The table lists the formation energy and mean nearest-neighbour distance of 15 crystals that contain bismuth, calculated with PBEsol in VASP.

```json
[
  {"crystal": "LiBiO3", "structure": "R-3c", "formation energy (eV/atom)": -1.28, "mean nearest-neighbour distance (Å)": 1.9517},
  {"crystal": "GaFe2BiO6", "structure": "R3", "formation energy (eV/atom)": -1.36, "mean nearest-neighbour distance (Å)": 1.9663},
  {"crystal": "SrFeSnBiO6", "structure": "F-43m", "formation energy (eV/atom)": -1.47, "mean nearest-neighbour distance (Å)": 2.0927},
  {"crystal": "Sn3Bi2", "structure": "Pn-3m", "formation energy (eV/atom)": 0.23, "mean nearest-neighbour distance (Å)": 3.1191},
  {"crystal": "KSn2BiO6", "structure": "P4/mmm", "formation energy (eV/atom)": -1.58, "mean nearest-neighbour distance (Å)": 2.1814},
  {"crystal": "Pt8Bi2Te", "structure": "P4/mmm", "formation energy (eV/atom)": -0.03, "mean nearest-neighbour distance (Å)": 2.7784},
  {"crystal": "BiAs6", "structure": "C2/m", "formation energy (eV/atom)": 0.10, "mean nearest-neighbour distance (Å)": 2.7137},
  {"crystal": "BiP", "structure": "wurtzite", "formation energy (eV/atom)": 0.24, "mean nearest-neighbour distance (Å)": 2.7067},
  {"crystal": "La3TiBi2O9", "structure": "Cmmm", "formation energy (eV/atom)": -2.27, "mean nearest-neighbour distance (Å)": 2.1471},
  {"crystal": "CaScBiTe2Se2", "structure": "P2/m", "formation energy (eV/atom)": -1.10, "mean nearest-neighbour distance (Å)": 2.8140},
  {"crystal": "CuAu3Bi4", "structure": "P2/m", "formation energy (eV/atom)": -0.02, "mean nearest-neighbour distance (Å)": 2.7893},
  {"crystal": "InNi3Bi", "structure": "P-6m2", "formation energy (eV/atom)": 0.04, "mean nearest-neighbour distance (Å)": 2.5066},
  {"crystal": "AgBiTe2", "structure": "R3m", "formation energy (eV/atom)": 0.04, "mean nearest-neighbour distance (Å)": 2.8416},
  {"crystal": "Bi4N3F3", "structure": "C2/m", "formation energy (eV/atom)": -0.64, "mean nearest-neighbour distance (Å)": 2.3218},
  {"crystal": "Bi2AsTe3", "structure": "P-3m1", "formation energy (eV/atom)": -0.01, "mean nearest-neighbour distance (Å)": 3.0727}
]
```

The formation energy of BiP, 0.24 eV/atom, is the highest value in the table, and that of La3TiBi2O9, −2.27 eV/atom, is the lowest. As a tendency, the mean nearest-neighbour distance increases with the formation energy, so crystals with a higher formation energy mostly show a larger mean nearest-neighbour distance.

An exception is BiP, whose formation energy of 0.24 eV/atom is higher than that of Bi2AsTe3 (−0.01 eV/atom), while its mean nearest-neighbour distance, 2.7067 Å, is smaller than that of Bi2AsTe3, 3.0727 Å. Another exception is found for InNi3Bi. With 0.04 eV/atom, its formation energy is higher than the −1.10 eV/atom of CaScBiTe2Se2, but its mean nearest-neighbour distance (2.5066 Å) is smaller than that of CaScBiTe2Se2 (2.8140 Å). On average, the formation energy is −1.59 eV/atom for the 5 crystals that contain oxygen and −0.12 eV/atom for the rest.